We calculate the change in volume per atom and distance to the site's neighbours of 13 point defects in crystals that contain oxygen with CHGNet 0.3.0, using the chgnet package, and collect the results in the table below.

| crystal | crystal structure | defect | change in volume (%) | mean distance to neighbours (Å) |
|---|---|---|---|---|
| CaMo2PbO8 | I-4 | 3.12% Cl | 2.63 | 2.457 |
| Mg3Zn2O5 | R-3m | Br-doped, cell of 40 atoms | 5.85 | 2.453 |
| Al4CO4 | Cmc2_1 | 6.25% S | 1.35 | 2.264 |
| SnSiO4 | P2_1 | Bi-doped, cell of 24 atoms | 1.91 | 2.254 |
| ZnN2O6 | Pa-3 | Mg-doped, cell of 36 atoms | 0.87 | 2.110 |
| MgO | zinc blende | Li-doped, cell of 32 atoms | 1.24 | 2.069 |
| Ta2O5 | Cmmm | 5% F | 0.66 | 2.052 |
| Li2TaSbO6 | R3 | Ti-doped, cell of 40 atoms | -0.62 | 1.986 |
| Mg2SiO4 | spinel | Sn-doped, cell of 56 atoms | 2.96 | 1.983 |
| Hf3TiO8 | P-43m | Cu-doped, cell of 48 atoms | -0.16 | 1.902 |
| LiLa2FeO6 | R-3 | Co-doped, cell of 40 atoms | -0.70 | 1.867 |
| CaRuO3 | Pnma | N-doped, cell of 40 atoms | -0.01 | 1.848 |
| BaCu3O4 | Cmmm | Al-doped, cell of 32 atoms | 0.46 | 1.815 |

The table shows a tendency for the change in volume per atom to increase with the distance to the site's neighbours. A case that does not fit is the comparison of Mg-doped ZnN2O6 (distance to the site's neighbours 2.110 Å, change in volume per atom 0.87 %) with Sn-doped Mg2SiO4 (distance to the site's neighbours 1.983 Å, change in volume per atom 2.96 %), where the larger distance to the site's neighbours is accompanied by a smaller change in volume per atom. A further exception appears for Ti-doped Li2TaSbO6 and Al-doped BaCu3O4. Although Ti-doped Li2TaSbO6 has the larger distance to the site's neighbours, with 1.986 Å against 1.815 Å for Al-doped BaCu3O4, the calculation gives Ti-doped Li2TaSbO6 a change in volume per atom of -0.62 %, which is smaller than the 0.46 % of Al-doped BaCu3O4. The largest value of the change in volume per atom belongs to Br-doped Mg3Zn2O5 (5.85 %) and the smallest to Co-doped LiLa2FeO6 (-0.70 %). Close values of the distance to the site's neighbours (2.457 Å for CaMo2PbO8 with 3.12% Cl, 2.453 Å for Br-doped Mg3Zn2O5) do not bring close values of the change in volume per atom, which are 2.63 % and 5.85 %.